I used MACE with MACE-MPA-0 to calculate the density and mean nearest-neighbour distance of 11 crystals that contain nickel, and the table lists the results. The mean atomic mass follows directly from the formula and does not depend on the calculations. Whether each of these crystals can actually be made is not shown by such calculations. Some are known only on paper.

```
crystal        structure  density (g/cm³)  mean atomic mass (u)  mean nearest-neighbour distance (Å)
Ti5NiSi2B           Amm2             4.86                 40.56                               2.4006
Al4Ni3Cu            Cmmm             5.90                 43.44                               2.5021
NiS                  R3m             5.40                 45.38                               2.2592
TiNiS2              Imm2             4.77                 42.67                               2.3075
Ni7Si2Ge2           P3m1             7.62                 55.66                               2.3362
Fe2CoNi             Pmm2             8.25                 57.33                               2.4865
MnFe2Ni6Pd3         Pmm2             9.23                 69.84                               2.5454
Fe2Ni3Pt3          P-4m2            13.71                109.13                               2.6149
ZnAl2Ni           P2_1/m             5.25                 44.51                               2.4535
NiCu4               C2/m             8.83                 62.58                               2.5310
Ti3Co2NiSi2Ge         Pm             6.22                 49.88                               2.4237
```

- Crystals with a higher density mostly have a larger mean nearest-neighbour distance as well.
- Compared with ZnAl2Ni, Ni7Si2Ge2 has a higher density, 7.62 g/cm³ against 5.25 g/cm³. Its mean nearest-neighbour distance, however, is smaller: 2.3362 Å for Ni7Si2Ge2 and 2.4535 Å for ZnAl2Ni.
- Fe2Ni3Pt3 has the largest mean nearest-neighbour distance in the table, at 2.6149 Å, while NiS has the smallest, at 2.2592 Å.